I calculated the mean nearest-neighbour distance and formation energy of 14 crystals that contain vanadium with PBE in VASP 6.6.1, and the results are in the table below.

```json
[
  {"crystal": "ZrVMo2", "structure": "P2/m", "mean nearest-neighbour distance (Å)": 2.69, "formation energy (eV/atom)": 0.0716},
  {"crystal": "Ta3V8W", "structure": "R3m", "mean nearest-neighbour distance (Å)": 2.64, "formation energy (eV/atom)": -0.1133},
  {"crystal": "VW2Si6", "structure": "Fmmm", "mean nearest-neighbour distance (Å)": 2.59, "formation energy (eV/atom)": -0.3726},
  {"crystal": "VMo2Si5Ge", "structure": "I4mm", "mean nearest-neighbour distance (Å)": 2.60, "formation energy (eV/atom)": -0.4068},
  {"crystal": "VAs", "structure": "Pnma", "mean nearest-neighbour distance (Å)": 2.43, "formation energy (eV/atom)": -0.5006},
  {"crystal": "TiNbVSi6", "structure": "P2", "mean nearest-neighbour distance (Å)": 2.53, "formation energy (eV/atom)": -0.5258},
  {"crystal": "TaVC2", "structure": "P2/m", "mean nearest-neighbour distance (Å)": 2.12, "formation energy (eV/atom)": -0.5404},
  {"crystal": "VMoN2", "structure": "Imm2", "mean nearest-neighbour distance (Å)": 2.12, "formation energy (eV/atom)": -0.7964},
  {"crystal": "HfVS4", "structure": "Pc", "mean nearest-neighbour distance (Å)": 2.41, "formation energy (eV/atom)": -1.0298},
  {"crystal": "VN", "structure": "P-62m", "mean nearest-neighbour distance (Å)": 1.93, "formation energy (eV/atom)": -1.0330},
  {"crystal": "HfV3N4", "structure": "P4/mmm", "mean nearest-neighbour distance (Å)": 2.04, "formation energy (eV/atom)": -1.1208},
  {"crystal": "VWO4", "structure": "Pmma", "mean nearest-neighbour distance (Å)": 1.87, "formation energy (eV/atom)": -1.9886},
  {"crystal": "TaV2MoO6", "structure": "R3", "mean nearest-neighbour distance (Å)": 2.00, "formation energy (eV/atom)": -2.1211},
  {"crystal": "Sr2VMnO6", "structure": "P4/mmm", "mean nearest-neighbour distance (Å)": 2.07, "formation energy (eV/atom)": -2.5410}
]
```

Looking down the columns, the crystals with the higher formation energy usually also have the larger mean nearest-neighbour distance. This does not hold for VN and Sr2VMnO6. Although VN has a higher formation energy, -1.0330 eV/atom against -2.5410 eV/atom, its mean nearest-neighbour distance of 1.93 Å is smaller than the 2.07 Å of Sr2VMnO6. The mean nearest-neighbour distance ranges from 1.87 Å for VWO4 to 2.69 Å for ZrVMo2.